**Calculated Poisson's ratio, formation energy, density and volume per atom of crystals of space group Pmn2_1 that contain oxygen**

Listed below are the Poisson's ratio, formation energy, density and volume per atom of 7 crystals of space group Pmn2_1 that contain oxygen. The numbers come from calculations with MACE-MPA-0+D3(BJ) as the method and MACE as the code.

```
crystal  Poisson's ratio  formation energy (eV/atom)  density (g/cm³)  volume per atom (Å³)
CdBi2O6            0.288                      -1.019             7.94                14.557
HfSnO4             0.297                      -2.838             8.02                12.469
ZrGeO4             0.304                      -2.637             5.57                11.325
ScInO3             0.350                      -2.610             6.12                11.269
HfGeO4             0.286                      -2.765             7.91                11.020
HfSiO4             0.273                      -3.187             7.44                10.060
ScTiO3             0.281                      -3.329             4.80                 9.739
```

In the Poisson's ratio column, the top value is found for ScInO3 and the bottom value for HfSiO4, 0.350 and 0.273 respectively. The Poisson's ratio and the formation energy move mostly in the same direction: a higher Poisson's ratio usually goes with a higher formation energy. Compare ZrGeO4 with CdBi2O6: although ZrGeO4 has the higher Poisson's ratio, 0.304 as opposed to 0.288, its formation energy (-2.637 eV/atom) is lower than that of CdBi2O6 (-1.019 eV/atom). CdBi2O6 and HfGeO4 sit almost level in Poisson's ratio (0.288 and 0.286), while their formation energy values, -1.019 eV/atom and -2.765 eV/atom, are well apart. The series HfSiO4 0.273, HfGeO4 0.286, HfSnO4 0.297 replaces one element by the next one down its group at each step, and the Poisson's ratio increases every time.